### Computed Debye temperature, shear modulus and volume per atom of crystals that contain tellurium

Here is a table of 6 crystals that contain tellurium with their Debye temperature, shear modulus and volume per atom, all calculated with LDA in SIESTA 5.4.2.

| crystal | elastic Debye temperature (K) | shear modulus (GPa) | volume per atom (Å³) |
|---|---|---|---|
| Zn6TeS5 (P31m) | 314.8 | 30.8 | 20.3 |
| Mg2TeS (Cm) | 218.4 | 12.2 | 27.0 |
| ZrTe2 (Pa-3) | 194.5 | 20.9 | 29.0 |
| InCdAsTe (R3m) | 197.7 | 20.1 | 30.0 |
| Cd3Te2Se (I-4m2) | 165.7 | 14.4 | 31.2 |
| CdHg3Te4 (P-43m) | 141.0 | 13.9 | 34.1 |

On the whole, the Debye temperature goes down as the volume per atom goes up: where the volume per atom is larger, the Debye temperature is usually lower. InCdAsTe and ZrTe2 are a case where the trend breaks. Although InCdAsTe has the larger volume per atom, at 30.0 Å³ versus 29.0 Å³, its Debye temperature is higher, at 197.7 K versus 194.5 K.